**Computed effective hole mass and minimum direct gap of crystals of four elements**

What you see in the table are the effective hole mass and minimum direct gap of 9 crystals of four elements, calculated with PBE using SIESTA 5.4.2. One thing to keep in mind is that the structures were relaxed with PBEsol before these calculations were done. The column with the mean atomic mass needs no calculation at all. You can read it off the formula.

```
crystal     structure  hole mass (mₑ)  minimum direct gap (eV)  mean atomic mass (u)
InAg6AuS4         R-3             1.5                    0.789                 90.60
Sc4AlInN6        C2/m             0.5                    1.657                 33.81
Y3AlIn2N6        P31m             2.1                    1.048                 50.62
BaZr2PbO6        Pmm2             0.7                    3.399                 62.30
MgZn2CdS4        Amm2             0.5                    2.227                 49.46
HfTiPb2O6        I4mm             0.5                    2.628                 73.68
MgZn2CdSe4       Amm2             0.4                    1.508                 72.92
YSc4InN6           Cm             0.6                    1.004                 38.97
BaZr2PbO6          Pm             0.7                    3.466                 62.30
```

In this table there is no clear connection between the minimum direct gap and the effective hole mass. A quick split helps here: the 4 crystals that contain indium come to 1.2 mₑ in mean effective hole mass, the others to 0.6 mₑ.